### Results for crystals of three elements: minimum direct gap and effective electron mass

The table lists the minimum direct gap and effective electron mass of 8 crystals of three elements, calculated with mBJ in VASP. The geometries come from an earlier relaxation with r2SCAN+D3(BJ). The mean atomic mass is not a computed result. It follows from the chemical formula.

| crystal | structure | minimum direct gap (eV) | mean atomic mass (u) | electron mass (mₑ) |
|---|---|---|---|---|
| AlB7N8 | Cm | 3.8 | 13.4 | 1.661 |
| In2Se2S | P-3m1 | 1.5 | 83.9 | 0.352 |
| ZnH6C2 | P2_1/c | 6.0 | 10.6 | 1.201 |
| CdSnO2 | P4mm | 1.7 | 65.8 | 0.420 |
| Al4Se3S | P3m1 | 3.0 | 47.1 | 0.689 |
| MgSnO2 | P4mm | 3.1 | 43.8 | 0.569 |
| ZnSnO2 | P4mm | 2.7 | 54.0 | 0.577 |
| InSbSe3 | R3m | 0.9 | 94.7 | 0.211 |

A higher mean atomic mass generally goes with a smaller effective electron mass. AlB7N8 and ZnH6C2 depart from this. AlB7N8 has the higher mean atomic mass (13.4 u against 10.6 u), yet its effective electron mass is larger (1.661 mₑ against 1.201 mₑ).